## Crystals of space group P3m1 that contain carbon: lattice parameter a, elastic constant C44 and Young's modulus

This screening covers 8 crystals of space group P3m1 that contain carbon. For each crystal, the lattice parameter a, elastic constant C44 and Young's modulus were computed at the r2SCAN level using the unnamed code.

```
crystal	a (Å)	C44 (GPa)	Young's modulus (GPa)
NbMoCN	2.93	256.4	495.2
TaWC	3.09	161.5	436.0
Ta3MoC2	3.10	124.7	370.9
Ta2NbVC2	3.07	104.6	332.2
HfTa3Al2C2	3.11	152.5	320.1
ZrAl2W3C2	3.07	152.7	302.0
ZrTa2SiC4	3.36	48.1	174.3
NbAlC2	3.54	111.5	155.8
```

The lattice parameter a of NbAlC2 is the largest in this set, at 3.54 Å. At the other end, NbMoCN has a lattice parameter a of 2.93 Å. In this table, the Young's modulus mostly falls as the lattice parameter a rises. A few crystals may depart from this. The trend does not hold for Ta3MoC2 and ZrAl2W3C2. Ta3MoC2 has a larger lattice parameter a than ZrAl2W3C2 (3.10 Å and 3.07 Å). Its Young's modulus of 370.9 GPa is still higher than the 302.0 GPa of ZrAl2W3C2.